Here are the work function, surface energy and density of states near the Fermi level of 7 films that contain oxygen, as obtained from r2SCAN+rVV10 calculations with the unnamed plane-wave code.

```json
[
  {"crystal": "IrO2(100)", "crystal structure": "rutile", "film": "4.5 Å", "work function (eV)": 6.056, "surface energy (J/m²)": 2.526, "DOS within 0.2 eV of the Fermi level (states/eV per atom)": 0.829},
  {"crystal": "LiGaCo2O4(010)", "crystal structure": "C2/m", "film": "4.2 Å", "work function (eV)": 4.271, "surface energy (J/m²)": 1.943, "DOS within 0.2 eV of the Fermi level (states/eV per atom)": 1.047},
  {"crystal": "LiOsO3(11-20)", "crystal structure": "R-3c", "film": "7.6 Å", "work function (eV)": 5.266, "surface energy (J/m²)": 1.679, "DOS within 0.2 eV of the Fermi level (states/eV per atom)": 0.352},
  {"crystal": "Ba2CuO3(100)", "crystal structure": "Immm", "film": "9.4 Å", "work function (eV)": 2.848, "surface energy (J/m²)": 1.487, "DOS within 0.2 eV of the Fermi level (states/eV per atom)": 0.241},
  {"crystal": "LiNiSO(11-20)", "crystal structure": "P3m1", "film": "7.5 Å", "work function (eV)": 3.505, "surface energy (J/m²)": 1.297, "DOS within 0.2 eV of the Fermi level (states/eV per atom)": 0.457},
  {"crystal": "MoGeO2(11-20)", "crystal structure": "R-3m", "film": "5.6 Å", "work function (eV)": 4.309, "surface energy (J/m²)": 1.201, "DOS within 0.2 eV of the Fermi level (states/eV per atom)": 0.261},
  {"crystal": "Sr2FeO3(001)", "crystal structure": "Immm", "film": "12.4 Å", "work function (eV)": 1.357, "surface energy (J/m²)": 0.873, "DOS within 0.2 eV of the Fermi level (states/eV per atom)": 0.199}
]
```

The work function ranges from 1.357 eV for Sr2FeO3(001) up to 6.056 eV for IrO2(100). There is a tendency for the work function to be larger where the surface energy is higher. Compare Ba2CuO3(100) with MoGeO2(11-20): at 1.487 J/m² against 1.201 J/m², the surface energy of Ba2CuO3(100) is higher, while its work function of 2.848 eV is smaller than the 4.309 eV of MoGeO2(11-20).